Formation energy and mean nearest-neighbour distance across crystals that contain silicon

Using SevenNet with SevenNet-l3i5, we computed the formation energy and mean nearest-neighbour distance of 11 crystals that contain silicon. The table summarizes the results. The mean atomic mass is not a calculated result but follows from the formula.

| crystal | formation energy (eV/atom) | mean atomic mass (u) | mean nearest-neighbour distance (Å) |
|---|---|---|---|
| La5Si3 (P6_3/mcm) | -0.59 | 97 | 3.13 |
| YMnSi (P4/nmm) | -0.61 | 57 | 2.60 |
| SiGe3 (R3m) | 0.01 | 61 | 2.43 |
| MgSiP2 (Pna2_1) | -0.44 | 29 | 2.33 |
| SiSnC2 (R3m) | 0.41 | 43 | 1.97 |
| Ca2SiO4 (I4/mmm) | -2.88 | 25 | 1.96 |
| CdSiO3 (R32) | -1.78 | 38 | 1.91 |
| Sc2Si2O7 (Fd-3m) | -3.07 | 23 | 1.86 |
| ZrSi2O6 (C2) | -2.90 | 27 | 1.67 |
| SiO2 (P6_222) | -2.79 | 20 | 1.62 |
| SiO2 (C222_1) | -2.80 | 20 | 1.62 |

The highest formation energy in the table belongs to SiSnC2 (0.41 eV/atom), the lowest to Sc2Si2O7 (-3.07 eV/atom). As the mean atomic mass rises, the formation energy mostly rises too, though not in every case.

Despite a mean atomic mass of 97 u, higher than the 43 u of SiSnC2, La5Si3 has a formation energy of -0.59 eV/atom, which is lower than the 0.41 eV/atom of SiSnC2. Taken as a group, the 6 crystals that contain oxygen have a mean formation energy of -2.70 eV/atom, while the others have one of -0.24 eV/atom.